# Computed distance to the site's neighbours and change in volume per atom for point defects in crystals that contain indium

Calculated with r2SCAN in VASP 6.6.1, the distance to the site's neighbours and change in volume per atom of 13 point defects in crystals that contain indium are summarized in the following table.

| crystal | crystal structure | defect | mean distance to neighbours (Å) | change in volume (%) |
|---|---|---|---|---|
| InAs | zinc blende | 25% Mn | 2.502 | -4.63 |
| In3SbP2 | P3m1 | Ge-doped, cell of 24 atoms | 2.601 | -2.28 |
| GaIn2Sb3 | Pm | Ge-doped, cell of 24 atoms | 2.592 | -2.06 |
| In7Pt3 | Im-3m | 7.14% Ga | 2.833 | -1.54 |
| Sc5InN6 | Cmmm | Mn-doped, cell of 24 atoms | 2.216 | -1.35 |
| CaIn2Si2 | P4mm | 12.5% Mg | 2.996 | -1.13 |
| In6SbAs5 | P3m1 | 16.7% Cd | 2.664 | -0.64 |
| InTlTe2 | I4/mcm | 25% Sn | 2.928 | 0.15 |
| InBO3 | R-3c | 4.17% N | 1.453 | 0.57 |
| GaInSb2 | R3m | Cd-doped, −1.5% biaxial strain in the (0001) plane, cell of 28 atoms | 2.782 | 0.74 |
| In2GeTe | I-42d | Sb-doped, cell of 32 atoms | 2.834 | 2.16 |
| In5SbP4 | I-4m2 | 25% S | 2.633 | 2.81 |
| InN | rock salt | 6.25% Si | 2.523 | 4.85 |

Of all entries, CaIn2Si2 with 12.5% Mg has the largest distance to the site's neighbours (2.996 Å) and InBO3 with 4.17% N the smallest (1.453 Å). In the present data, change in volume per atom and distance to the site's neighbours vary largely independently of each other.